The table lists the density of states near the Fermi level and Fermi velocity of 18 elemental crystals, as calculated with PBEsol in Elk 10.4.9. Prior to these calculations, all structures were relaxed using PBE.

| crystal | structure | DOS within 0.2 eV of the Fermi level (states/eV per atom) | mean Fermi velocity (×10⁵ m/s) |
|---|---|---|---|
| Ni | fcc | 1.721 | 2.77 |
| La | bcc | 2.954 | 2.90 |
| Fe | fcc | 1.633 | 3.66 |
| Ca | fcc | 1.314 | 3.83 |
| Nb | hcp | 1.394 | 4.88 |
| Mo | fcc | 1.274 | 5.37 |
| Ta | fcc | 1.238 | 5.53 |
| Mo | bcc | 0.629 | 7.75 |
| W | bcc | 0.459 | 7.97 |
| Li | bcc | 0.479 | 8.38 |
| Cu | bcc | 0.322 | 10.57 |
| Tl | bcc | 0.508 | 11.39 |
| Sn | I4_1/amd | 0.498 | 12.46 |
| Si | I4_1/amd | 0.357 | 12.56 |
| In | I4_1/amd | 0.561 | 12.57 |
| Ge | I4_1/amd | 0.411 | 13.18 |
| Au | bcc | 0.295 | 13.63 |
| In | bcc | 0.483 | 14.20 |

Of all entries, the Fermi velocity is highest for In (bcc) (14.20 ×10⁵ m/s) and lowest for Ni (2.77 ×10⁵ m/s). Crystals with a higher Fermi velocity tend to have a lower density of states near the Fermi level. An exception is formed by In (I4_1/amd) and W: the Fermi velocity of In (I4_1/amd) (12.57 ×10⁵ m/s) is higher than that of W (7.97 ×10⁵ m/s), yet its density of states near the Fermi level (0.561 states/eV per atom) is higher than that of W (0.459 states/eV per atom).